### Calculated defect formation energy and gap between filled and empty levels of point defects in crystals that contain silicon

Data: defect formation energy and gap between filled and empty levels of 12 point defects in crystals that contain silicon, each value calculated in VASP with PBEsol.

```
crystal    crystal structure                                                                        defect  defect formation energy (eV)  gap between filled and empty levels (eV)
Si7Ge                     Cm                                           Si-on-Ge antisite, cell of 32 atoms                        -0.058                                     0.269
SiGe                  Cmc2_1  Li interstitial, +2.4% biaxial strain in the (10-10) plane, cell of 33 atoms                        -0.056                                     0.000
SrCaSi                  Pnma                                           Ca-on-Sr antisite, cell of 24 atoms                         0.031                                     0.378
Si3Ge                   Pmm2    Si-on-Ge antisite, +1% biaxial strain in the (100) plane, cell of 32 atoms                         0.032                                     0.223
Si5C3                  P-43m                                              C interstitial, cell of 33 atoms                         2.058                                     0.000
Si2Ge2SnC               P3m1                                   Si vacancy (next to 4 Ge), cell of 23 atoms                         2.114                                     0.000
ZnSiN2                  P3m1                                             Cu interstitial, cell of 37 atoms                         2.115                                     0.145
Si5Ge2C3                  C2                                     C vacancy (site 1 of 2), cell of 29 atoms                         2.258                                     0.000
Si5Ge                   P3m1                                    Si vacancy (site 4 of 5), cell of 23 atoms                         3.138                                     0.000
SiSn3O8                 Cmmm                                    O vacancy (next to 1 Si), cell of 23 atoms                         3.998                                     1.955
Si2GeN4                   Cc                                     N vacancy (site 4 of 4), cell of 27 atoms                         5.253                                     0.136
Al4SiO8                 C2/m                                    Al vacancy (4-fold site), cell of 25 atoms                        12.078                                     0.000
```

Between the defect formation energy and the gap between filled and empty levels there is no clear relation in this data. The defect formation energy ranges from -0.058 eV for the Si-on-Ge antisite in Si7Ge to 12.078 eV for the Al vacancy in Al4SiO8. Defect energies are for neutral defects, with atoms exchanged with the pure elements.